Consider the following 19 crystals that contain cadmium. Their density, Young's modulus and elastic constant C12 were calculated using LAMMPS at the Stillinger-Weber level, and the results are given in the table.

```
crystal         structure  density (g/cm³)  Young's modulus (GPa)  C12 (GPa)
CdHg4Te4Se            R3m             7.66                     43       33.5
Zn2CdHg3Te6          P3m1             7.01                     46       36.7
Zn2Cd3Te5             R3m             5.82                     53       35.4
Zn2CdTe3             P3m1             5.75                     54       37.8
Cd5Te4Se              I-4             5.86                     56       30.2
Cd4Te3Se            P-4m2             5.85                     57       25.1
Cd3Te2S              P3m1             5.63                     62       31.6
Cd2TeSe             P-4m2             5.83                     62       25.8
ZnCd4Te3S2            R3m             5.51                     63       31.9
Zn3Cd2Te3Se2          R3m             5.69                     64       37.4
Zn4CdTe2Se3           R3m             5.57                     73       54.5
Cd4TeSeS2           P-4m2             5.41                     77       27.7
Cd3Hg5S8             P3m1             6.62                     78       46.1
CdSe          zinc blende             5.74                     78       36.5
Cd8TeSe4S3           P3m1             5.47                     82       34.4
Cd2SeS              P-4m2             5.32                     89       26.5
ZnCd6S7             I-4m2             4.76                     96       29.4
ZnCd5SeS5            P3m1             4.91                     99       39.2
CdS                P6_3mc             4.83                    102       34.5
```

At one end of the range of elastic constants C12 stands Zn4CdTe2Se3, with 54.5 GPa. At the other end is Cd4Te3Se, with 25.1 GPa. No clear tendency links the elastic constants C12 to the densities of these crystals.